Using r2SCAN in the unnamed plane-wave code, we calculate the shear modulus and longitudinal speed of sound for each of 10 crystals that contain lutetium. The table shows the values.

```
crystal            structure  shear modulus (GPa)  longitudinal speed of sound (km/s)
LuPtBi          half-Heusler                 45.8                               3.517
Lu5Sn3              P6_3/mcm                 52.2                               3.820
Lu3PbS4                Pm-3m                 42.5                               4.158
Na2LiLu3Rh3Sb3          Imm2                 49.5                               4.208
LuH2                fluorite                 70.3                               4.498
ThLuAl6                P-6m2                 49.7                               5.050
Lu3InN4               I4/mmm                132.6                               5.743
Lu2AlGaO6                 R3                 89.7                               5.782
LuWO4                   Cmmm                 84.2                               5.844
LuYB4C4                 P4/m                130.1                               7.806
```

- LuPtBi gives the lowest longitudinal speed of sound we find in this table, 3.517 km/s, while LuYB4C4 gives the highest longitudinal speed of sound, 7.806 km/s.
- Crystals with a higher longitudinal speed of sound mostly have a higher shear modulus as well.
- Na2LiLu3Rh3Sb3 and Lu5Sn3 go against this tendency: Na2LiLu3Rh3Sb3 has the higher longitudinal speed of sound (4.208 km/s against 3.820 km/s), yet its shear modulus is lower, 49.5 GPa against 52.2 GPa.
- The tendency fails for LuWO4 and Lu3InN4 too. Here LuWO4 reaches the higher longitudinal speed of sound (5.844 km/s against 5.743 km/s), and yet the shear modulus of LuWO4 is lower than that of Lu3InN4, at 84.2 GPa compared with 132.6 GPa.
- Lu3InN4 and LuWO4 have nearly the same longitudinal speed of sound (5.743 km/s and 5.844 km/s), but clearly different values of shear modulus: 132.6 GPa and 84.2 GPa.

Whether all of these crystals can be made lies outside what such calculations show, and some are known only on paper.